The maximum atomic spin moments of 17 crystals that contain sulfur were calculated with HSE06, using VASP, and are given in the table. Geometries come from an earlier relaxation with PBE. Mean atomic mass is not a calculated result. It follows from the formula.

```
crystal            mean atomic mass (u)  max. spin moment of an atom (μB)
Eu2TeS (P4/mmm)                     116                              6.72
Mn2ZnCdS4 (Pm)                       52                              4.50
MnHgS2 (P-4m2)                       80                              4.47
MgMnS2 (C2/m)                        36                              4.47
FeSO4 (Cmcm)                         25                              3.72
Fe3GeS4O (P-6m2)                     43                              3.57
CaFeSO (Cmc2_1)                      36                              3.44
Cr4AlCuS8 (F-43m)                    40                              3.12
MgCr4S8 (R3m)                        38                              3.09
Cr4InCuS8 (F-43m)                    46                              3.07
Cr4GaCuS8 (F-43m)                    43                              3.06
NaCrP2S7 (C2)                        33                              3.00
NdS (rock salt)                      88                              2.94
Cd3CoSe2S2 (Amm2)                    77                              2.60
BaSrV2S6 (P-6m2)                     52                              1.46
V4GaS8 (F-43m)                       41                              1.44
V4GeS8 (F-43m)                       41                              1.26
```

No clear relation between maximum atomic spin moment and mean atomic mass shows in this table.